## Net spin moments per atom for a set of crystals of space group P6/mmm

For 6 crystals of space group P6/mmm, we calculated the net spin moments per atom with AM05, using VASP, and collect the results in the following table. The mean atomic mass in the table is not a result of the calculations. It follows directly from the chemical formula.

| crystal | mean atomic mass (u) | net moment per atom (μB) |
|---|---|---|
| MnB2 | 25.52 | 0.0 |
| CrB2 | 24.54 | 0.1 |
| YNi5 | 63.73 | 0.2 |
| FeGe | 64.24 | 0.6 |
| LaCo5 | 72.26 | 1.1 |
| YCo5 | 63.93 | 1.1 |

In most cases, a larger net spin moment per atom goes together with a higher mean atomic mass. The trend does not hold for CrB2 and MnB2. Although CrB2 has the larger net spin moment per atom of the two (0.1 μB against 0.0 μB), its mean atomic mass is lower than that of MnB2 (24.54 u against 25.52 u).